### Computed density of states near the Fermi level and mean nearest-neighbour distance for films that contain thorium

The table below lists the density of states near the Fermi level and mean nearest-neighbour distance of 14 films that contain thorium, calculated with r2SCAN in the unnamed code.

```
crystal         crystal structure                     film  DOS within 0.2 eV of the Fermi level (states/eV per atom)  mean nearest-neighbour distance (Å)
Th4CuAg(101)                    –   9 Å, Ag at the surface                                                       1.22                                2.959
Th2Ag(101)                      –   9 Å, Ag at the surface                                                       1.22                                3.080
Th3Si2(101)                P4/mbm                    3.6 Å                                                       1.22                                2.775
Th4CuAu(101)                    –   9 Å, Au at the surface                                                       1.20                                2.969
ThAg2(11-20)               P6/mmm                    4.8 Å                                                       1.06                                3.078
ThAl2(11-20)               P6/mmm                    6.6 Å                                                       0.94                                2.797
ThBi2(100)                 P4/nmm                    6.8 Å                                                       0.85                                3.231
Th2In3Pb3(111)                  –  11 Å, In at the surface                                                       0.73                                3.295
ThPb3(111)                      –  11 Å, Pb at the surface                                                       0.73                                3.283
ThPb(11-20)                  R-3m                    8.7 Å                                                       0.71                                3.348
ThSb(001)               rock salt                   15.7 Å                                                       0.61                                3.137
ThGa4Co(110)                 Cmcm                    8.0 Å                                                       0.57                                2.519
ThRu2B2(001)                 Fddd                    5.0 Å                                                       0.28                                2.163
ThB12(001)                  Fm-3m                   11.3 Å                                                       0.27                                1.785
```

The mean nearest-neighbour distance ranges from 1.785 Å for ThB12(001) up to 3.348 Å for ThPb(11-20). The density of states near the Fermi level does not follow the mean nearest-neighbour distance in any clear way here. For Th2Ag(101) the mean nearest-neighbour distance is 3.080 Å and the density of states near the Fermi level 1.22 states/eV per atom. For ThSb(001) these are 3.137 Å and 0.61 states/eV per atom: nearly the same mean nearest-neighbour distance, clearly different density of states near the Fermi level.